In the following table I have gathered the maximum atomic spin moment, volume per atom and formation energy of 15 crystals that contain gadolinium, which were obtained from PBE+U calculations carried out in VASP. The mean atomic mass is included for comparison, and it is obtained from the chemical formula rather than from the calculations.

| crystal | structure | max. spin moment of an atom (μB) | volume per atom (Å³) | mean atomic mass (u) | formation energy (eV/atom) |
|---|---|---|---|---|---|
| Gd4Ni13C4 | Cmmm | 6.91 | 13.12 | 69 | -0.303 |
| Gd2MgNi2 | P4/mbm | 6.97 | 20.81 | 91 | -0.327 |
| GdZr2F11 | Ibam | 6.83 | 15.28 | 39 | -4.207 |
| GdFe6Ge6 | Cmcm | 6.95 | 14.35 | 71 | -0.261 |
| Gd2Fe15Pt2B3 | R-3m | 7.04 | 12.79 | 72 | -0.138 |
| Gd3Ru8C6 | Fmmm | 6.94 | 13.07 | 80 | -0.038 |
| Gd3ZnGaS7 | P6_3 | 6.86 | 21.85 | 69 | -1.812 |
| Gd2Lu3Tl3 | P6_3/mcm | 7.02 | 28.85 | 182 | -0.242 |
| Gd3Pd20As6 | Fm-3m | 6.90 | 17.18 | 105 | -0.596 |
| K2NaGdCl6 | Fm-3m | 6.85 | 31.39 | 47 | -2.445 |
| Gd2Ni12P7 | P-6 | 6.90 | 12.51 | 59 | -0.763 |
| Gd2MnGa6In2 | P4/mmm | 6.92 | 20.56 | 92 | -0.352 |
| GdPd2Os2B4 | P4_2 | 6.89 | 13.07 | 88 | -0.345 |
| GdAg6Ge4 | Amm2 | 6.94 | 19.55 | 100 | -0.018 |
| BaGdBr5 | C2/c | 6.86 | 31.57 | 99 | -2.381 |

Of all the crystals in the table, Gd2Fe15Pt2B3 has the largest maximum atomic spin moment at 7.04 μB, while GdZr2F11 has the smallest maximum atomic spin moment at 6.83 μB. In most cases, the crystals with a higher formation energy are also the ones whose maximum atomic spin moment is larger, so the two properties tend to rise together. Not all crystals fit this pattern, as the case of GdAg6Ge4 and Gd2Lu3Tl3 shows: the formation energy of GdAg6Ge4 is higher (-0.018 eV/atom against -0.242 eV/atom), while its maximum atomic spin moment is smaller (6.94 μB against 7.02 μB).